# Calculated maximum atomic spin moment and mean nearest-neighbour distance for crystals of four elements

The values in this table are maximum atomic spin moment and mean nearest-neighbour distance for 17 crystals of four elements, calculated in VASP at the PBE level.

```json
[
  {"crystal": "Cd2FeAgTe4", "structure": "Cm", "max. spin moment of an atom (μB)": 3.233, "mean nearest-neighbour distance (Å)": 2.7019},
  {"crystal": "Sc2V2SiGe", "structure": "P4mm", "max. spin moment of an atom (μB)": 0.201, "mean nearest-neighbour distance (Å)": 2.6327},
  {"crystal": "MnIn2Ni4Re", "structure": "P4/mmm", "max. spin moment of an atom (μB)": 3.748, "mean nearest-neighbour distance (Å)": 2.6160},
  {"crystal": "MgVAsP", "structure": "P-3m1", "max. spin moment of an atom (μB)": 0.846, "mean nearest-neighbour distance (Å)": 2.5305},
  {"crystal": "Fe4CoNi2Cu", "structure": "P4/mmm", "max. spin moment of an atom (μB)": 2.634, "mean nearest-neighbour distance (Å)": 2.5172},
  {"crystal": "ErNiRuSi2", "structure": "I-4m2", "max. spin moment of an atom (μB)": 2.565, "mean nearest-neighbour distance (Å)": 2.4964},
  {"crystal": "Mn2CdFe4Ge", "structure": "R-3m", "max. spin moment of an atom (μB)": 1.996, "mean nearest-neighbour distance (Å)": 2.4606},
  {"crystal": "RbIn2MoF6", "structure": "Fm-3m", "max. spin moment of an atom (μB)": 2.518, "mean nearest-neighbour distance (Å)": 2.3748},
  {"crystal": "Zn2GaCoN", "structure": "P4/mmm", "max. spin moment of an atom (μB)": 0.478, "mean nearest-neighbour distance (Å)": 2.1554},
  {"crystal": "Sr2ZnReO6", "structure": "Fm-3m", "max. spin moment of an atom (μB)": 0.750, "mean nearest-neighbour distance (Å)": 2.1288},
  {"crystal": "BaCaV2O6", "structure": "P-6m2", "max. spin moment of an atom (μB)": 0.249, "mean nearest-neighbour distance (Å)": 2.1203},
  {"crystal": "Li2ScVO4", "structure": "P2/m", "max. spin moment of an atom (μB)": 1.747, "mean nearest-neighbour distance (Å)": 2.0922},
  {"crystal": "Mn6GePbC2", "structure": "P4/mmm", "max. spin moment of an atom (μB)": 2.368, "mean nearest-neighbour distance (Å)": 2.0905},
  {"crystal": "SrCeNiO4", "structure": "I4mm", "max. spin moment of an atom (μB)": 0.553, "mean nearest-neighbour distance (Å)": 2.0591},
  {"crystal": "LaFe2SbO6", "structure": "R3", "max. spin moment of an atom (μB)": 3.537, "mean nearest-neighbour distance (Å)": 2.0079},
  {"crystal": "VCr2AlO6", "structure": "R3", "max. spin moment of an atom (μB)": 2.886, "mean nearest-neighbour distance (Å)": 1.9422},
  {"crystal": "Sc2TiAlO6", "structure": "R32", "max. spin moment of an atom (μB)": 0.732, "mean nearest-neighbour distance (Å)": 1.8742}
]
```

Looking at the maximum atomic spin moment, the range runs from 0.201 μB for Sc2V2SiGe up to 3.748 μB for MnIn2Ni4Re. Comparing the mean nearest-neighbour distance with the maximum atomic spin moment across the table, no obvious trend shows up. Averaged over the 4 entries that contain iron, the maximum atomic spin moment is 2.850 μB, compared with 1.511 μB for the remaining ones.